## Computed shear modulus and volume per atom across crystals that contain boron

Listed here are 8 crystals that contain boron with their shear modulus and volume per atom, each obtained from a PET-OMat-S calculation in UPET.

\begin{tabular}{lrr}
\hline
crystal & shear modulus (GPa) & volume per atom (Å³) \\
\hline
FeCoB2 (Pbcm) & 130 & 7.9 \\
Al3B2P5 (R3m) & 60 & 17.1 \\
ZrAg3B2 (P6/mmm) & 54 & 14.7 \\
Cr3GaB4 (Pmmm) & 110 & 8.8 \\
CoPtB2 (P2\_1/m) & 60 & 9.4 \\
Al8Si5B (R-3m) & 11 & 20.0 \\
In5BN6 (P31m) & 63 & 13.8 \\
Nb2VB3 (I4/mmm) & 127 & 11.6 \\
\hline
\end{tabular}

Where the volume per atom is larger, the shear modulus is usually lower. Against this trend, In5BN6 has a larger volume per atom than CoPtB2 (13.8 Å³ and 9.4 Å³), but its shear modulus of 63 GPa is higher than the 60 GPa of CoPtB2. At 130 GPa, the shear modulus of FeCoB2 is the highest in the set, while Al8Si5B comes lowest with 11 GPa.